### Calculated values of elastic constant C13, elastic constant C44 and shear modulus for crystals that contain gold

The following table holds the elastic constant C13, elastic constant C44 and shear modulus of 9 crystals that contain gold. Each value was obtained from a SevenNet-0 calculation in SevenNet.

```
crystal     structure  C13 (GPa)  C44 (GPa)  shear modulus (GPa)
Ni5Au3         I4/mmm      181.8      61.05                32.24
CuAuSn2         P-3m1       60.3      19.23                14.58
GaAuTeSe          R3m       29.8       5.44                 8.73
Au2HgSiTe4      I-42m       41.1       4.86                 5.46
Au5PdSn6        P-3m1       62.4      12.66                 8.83
Gd2AuSb4        P-4m2       54.5      10.08                13.17
AlAuTeSe          R3m       27.4       5.58                 9.85
AlCoAu           P3m1      106.9      48.16                41.43
BaAl2AuGe        I4mm       43.5      17.67                16.39
```

Of all crystals in the table, AlCoAu has the highest shear modulus, at 41.43 GPa. The lowest shear modulus belongs to Au2HgSiTe4, at 5.46 GPa. The shear modulus broadly follows the elastic constant C44. Compare Ni5Au3 with AlCoAu. The elastic constant C44 is 61.05 GPa for Ni5Au3 and 48.16 GPa for AlCoAu. The shear modulus, however, is 32.24 GPa for Ni5Au3 and 41.43 GPa for AlCoAu, so it is lower for Ni5Au3. Of the crystals in the table, 3 contain tellurium. Their shear modulus averages 8.01 GPa, against 21.11 GPa for the others.